For this part of the report, 15 films that contain vanadium were calculated with PBE in GPAW, and their net spin moment per atom and mean nearest-neighbour distance are given in the table.

```
crystal         crystal structure                     film  net moment per atom (μB)  mean nearest-neighbour distance (Å)
V2SO3(100)                      –    9 Å, S at the surface                      0.33                                 1.92
VWO4(010)                    Cmmm                   13.7 Å                      0.36                                 1.95
VF2(001)                   rutile                    6.6 Å                      1.00                                 2.03
Ta4V2C3(10-10)                  –    8 Å, V at the surface                      0.35                                 2.12
Hf2V3B5(110)                    –   8 Å, Hf at the surface                      0.05                                 2.14
V4GaS8(001)                 F-43m                    9.7 Å                      0.38                                 2.30
VCoCu(100)                   I4mm                    4.5 Å                      0.29                                 2.37
V3Al2Fe5(110)                   –  10 Å, Al at the surface                      0.20                                 2.38
VMnP(100)                  P4/nmm                    3.5 Å                      0.95                                 2.39
VSi2(0001)                 P6_422                   10.6 Å                      0.20                                 2.49
TiVGe4(110)                  F222                    8.6 Å                      0.17                                 2.55
Nb5V2Mn3(010)                   –   11 Å, V at the surface                      0.11                                 2.58
Nb3V2Cr(010)                    –  14 Å, Cr at the surface                      0.09                                 2.62
VAl3(100)                  I4/mmm                    3.8 Å                      0.40                                 2.66
VMnBi2(11-20)               P-3m1                    6.3 Å                      1.43                                 2.76
```

- VMnBi2(11-20) came out with the largest net spin moment per atom, 1.43 μB, and Hf2V3B5(110) with the smallest net spin moment per atom, 0.05 μB.
- I looked for a link between net spin moment per atom and mean nearest-neighbour distance but found none that was clear in these data.
- The mean net spin moment per atom was 0.83 μB for the 3 crystals that contain manganese and 0.32 μB for the remaining ones.